For 10 point defects in crystals that contain beryllium, the change in volume per atom and distance to the site's neighbours were calculated with r2SCAN using VASP, and the results are given in the following table.

```
crystal      crystal structure                      defect  change in volume (%)  mean distance to neighbours (Å)
BeTe               zinc blende  As-doped, cell of 54 atoms                  1.81                           2.7737
ZrBeB                    P-6m2  Sc-doped, cell of 24 atoms                  0.16                           2.6507
BeSe               zinc blende                     6.25% I                  2.05                           2.5815
BeCdHgSe3                 P3m1  Au-doped, cell of 24 atoms                 -1.78                           2.5699
Be2GaCuSe4               I-42m  Ag-doped, cell of 32 atoms                  1.70                           2.5451
Mg2BeCd2Te5                R3m  As-doped, cell of 30 atoms                 -1.86                           2.5396
Zn2BeCd3S6                P3m1  Ag-doped, cell of 36 atoms                 -0.93                           2.4743
BeCdTeSe                  P3m1                      25% Sb                  2.05                           2.3754
NaBeAs                P6_3/mmc  Fe-doped, cell of 24 atoms                  3.06                           2.3350
BeCd3SeS3                  R3m  Cl-doped, cell of 32 atoms                  0.73                           2.2176
```

- The largest change in volume per atom in the table was that of Fe-doped NaBeAs (3.06 %), and the smallest was that of As-doped Mg2BeCd2Te5 (-1.86 %).
- Across these crystals, the distance to the site's neighbours varied without any evident pattern with respect to the change in volume per atom.
- For the 5 crystals in the table that contain cadmium, the change in volume per atom averaged -0.36 %. The remaining crystals averaged 1.76 %.